Computed mean nearest-neighbour distance and minimum direct gap, films that contain gallium

Below are calculated values of mean nearest-neighbour distance and minimum direct gap for 12 films that contain gallium. All calculations used PBEsol in Quantum ESPRESSO 7.5.

| crystal | crystal structure | film | mean nearest-neighbour distance (Å) | minimum direct gap (eV) |
|---|---|---|---|---|
| Sc2AlGaN4(110) | P4/mmm | 4.3 Å | 2.04 | 0.459 |
| Sc2Al3GaN6(10-10) | – | 9 Å, Sc at the surface | 1.92 | 2.144 |
| AlGa3As2P2(010) | Cm | 9.8 Å | 2.37 | 1.222 |
| GaIn4AsP4(010) | Cm | 6.2 Å | 2.47 | 0.695 |
| GaSb(110) | zinc blende | 10.8 Å | 2.63 | 0.744 |
| GaIn4SbAs4(11-20) | R3m | 6.5 Å | 2.59 | 0.555 |
| AlGaO3(11-20) | R3c | 9.8 Å | 1.86 | 2.293 |
| Li2AlGaO4(010) | C2/m | 5.7 Å | 1.87 | 3.083 |
| ScGaN2(11-20) | P3m1 | 6.7 Å | 1.93 | 2.073 |
| Ba9GaIn2N9(0001) | – | 8 Å, In at the surface | 2.32 | 0.800 |
| LaGaO3(100) | Pnma | 5.5 Å | 2.00 | 2.895 |
| Al2GaInO6(10-10) | P-3m1 | 11.0 Å | 1.89 | 1.712 |

As a rule, the mean nearest-neighbour distance is smaller for the crystals whose minimum direct gap is larger. One exception is GaSb(110) against Sc2AlGaN4(110): GaSb(110) has the larger minimum direct gap (0.744 eV against 0.459 eV), yet its mean nearest-neighbour distance is larger (2.63 Å against 2.04 Å). The comparison of LaGaO3(100) with Al2GaInO6(10-10) gives another exception. The values of minimum direct gap are 2.895 eV for LaGaO3(100) and 1.712 eV for Al2GaInO6(10-10), and those of mean nearest-neighbour distance are 2.00 Å and 1.89 Å. The minimum direct gap of LaGaO3(100) is thus larger, while its mean nearest-neighbour distance is larger.